This file covers 6 crystals of space group P-31m that contain tellurium. Their band gap and lattice parameter a are results of calculations with r2SCAN+rVV10 in the unnamed plane-wave code, not measured values. Unlike the other columns, the mean atomic mass is obtained from the formula alone.

```
crystal   band gap (eV)  a (Å)  mean atomic mass (u)
AlSiTe3           1.394  6.863                  87.6
AlGeTe3           1.356  6.934                  96.5
Ge2Te3            0.000  6.938                 105.6
AlSnTe3           0.785  7.134                 105.7
Mg5ZnTe6          0.297  7.227                  79.4
AlPbTe3           0.000  7.410                 123.4
```

In general, a larger lattice parameter a is accompanied by a smaller band gap, with some exceptions. The tendency does not hold for Mg5ZnTe6 and Ge2Te3. Although the lattice parameter a of Mg5ZnTe6 is larger (7.227 Å compared with 6.938 Å), its band gap, 0.297 eV, is larger than that of Ge2Te3, 0.000 eV. Moving down the group gives a band gap that decreases without exception: AlSiTe3 1.394 eV, AlGeTe3 1.356 eV, AlSnTe3 0.785 eV, AlPbTe3 0.000 eV.